I ran 6 crystals that contain silicon through SIESTA at the PBE level. The table gives their basal-plane Drude plasma energy, mean nearest-neighbour distance and product of resistivity and mean free path. The mean atomic mass follows from the formula alone. The calculations don't give it.

| crystal | mean atomic mass (u) | basal-plane Drude plasma energy (eV) | mean nearest-neighbour distance (Å) | resistivity × mean free path (×10⁻¹⁶ Ω m²) |
|---|---|---|---|---|
| SrAlSi (P-6m2) | 47.6 | 4.36 | 2.79 | 18.8 |
| WSiC2 (P3m1) | 59.0 | 3.70 | 1.95 | 18.0 |
| CaSi2 (R-3m) | 32.1 | 1.98 | 2.65 | 44.0 |
| TaSiC2 (P3m1) | 58.3 | 3.71 | 1.98 | 14.0 |
| SrCdSi (P-6m2) | 76.0 | 3.05 | 2.90 | 29.8 |
| WSi2 (I4/mmm) | 80.0 | 2.58 | 2.62 | 49.1 |

SrAlSi has the highest basal-plane Drude plasma energy, at 4.36 eV. CaSi2 has the lowest, at 1.98 eV. Crystals with a higher basal-plane Drude plasma energy mostly have a smaller product of resistivity and mean free path. It's a tendency, not a rule. The trend breaks for SrAlSi and WSiC2. Their basal-plane Drude plasma energies are 4.36 eV and 3.70 eV, their products of resistivity and mean free path 18.8 ×10⁻¹⁶ Ω m² and 18.0 ×10⁻¹⁶ Ω m². So SrAlSi has the higher basal-plane Drude plasma energy but a larger product of resistivity and mean free path.